## Table of elastic constant C33 and shear modulus for crystals that contain phosphorus

Here we give the elastic constant C33 and shear modulus of 12 crystals that contain phosphorus. The values come from MACE-MPA-0 calculations in MACE.

```
crystal,structure,C33 (GPa),shear modulus (GPa)
Li2Fe2AsP,P4mm,108.6,39.71
Ga5InAs4P2,R3,137.4,32.09
TaNbAsP,P3m1,413.1,107.33
Al4Ga4AsP3N4,R3m,194.7,39.76
GaBSbP,P3m1,150.2,41.78
Al5As2P3,R3m,166.6,40.01
In2AsP,R-3m,100.3,30.36
Ga5AsP4,R3m,146.8,41.38
AlInP2,R3m,155.7,37.09
AlInBiP,R3m,80.5,17.58
Ga2InAs2P,I-4m2,96.3,30.51
BaFe2BiP,I4mm,88.1,31.99
```

The shear modulus ranges from 17.58 GPa for AlInBiP to 107.33 GPa for TaNbAsP. The elastic constant C33 and the shear modulus tend to rise together. A higher elastic constant C33 usually comes with a higher shear modulus. GaBSbP and Al4Ga4AsP3N4 are a counterexample. With 194.7 GPa against 150.2 GPa, Al4Ga4AsP3N4 has the higher elastic constant C33. But its shear modulus is lower: 39.76 GPa, against 41.78 GPa for GaBSbP.